For 11 point defects in crystals that contain silicon, the change in volume per atom and distance to the site's neighbours were calculated with PBEsol in VASP and are given in the table.

| crystal | crystal structure | defect | change in volume (%) | mean distance to neighbours (Å) |
|---|---|---|---|---|
| NiSi2 | fluorite | 6.25% Co | -0.4 | 2.309 |
| Si5SnC6 | Cm | 5.56% B | 1.0 | 2.007 |
| Mg2SiGeN4 | Pc | 12.5% S | 9.1 | 2.292 |
| Ti2Si3C5 | R3m | 25% In | 2.3 | 2.176 |
| NiSi | P2_13 | 6.25% Al | 2.5 | 2.526 |
| CoPtSi2 | Pmc2_1 | 25% Au | 1.1 | 2.657 |
| Si11Sn | Cm | 9.09% Ga | 0.9 | 2.420 |
| Co2NiSi6 | P-3m1 | 4.17% In | 2.2 | 2.460 |
| PtSi | Pnma | 6.25% Ga | 0.2 | 2.648 |
| Co3NiSi8 | Cmmm | Fe-doped, cell of 24 atoms | 0.2 | 2.293 |
| Si4Ge3Sn2C3 | P3m1 | 16.7% N | 0.7 | 1.814 |

No clear link between distance to the site's neighbours and change in volume per atom appears here. NiSi2 with 6.25% Co and Mg2SiGeN4 with 12.5% S have nearly the same distance to the site's neighbours (2.309 Å and 2.292 Å) but clearly different change in volume per atom (-0.4 % and 9.1 %). Distance to the site's neighbours ranges from 1.814 Å for Si4Ge3Sn2C3 with 16.7% N to 2.657 Å for CoPtSi2 with 25% Au.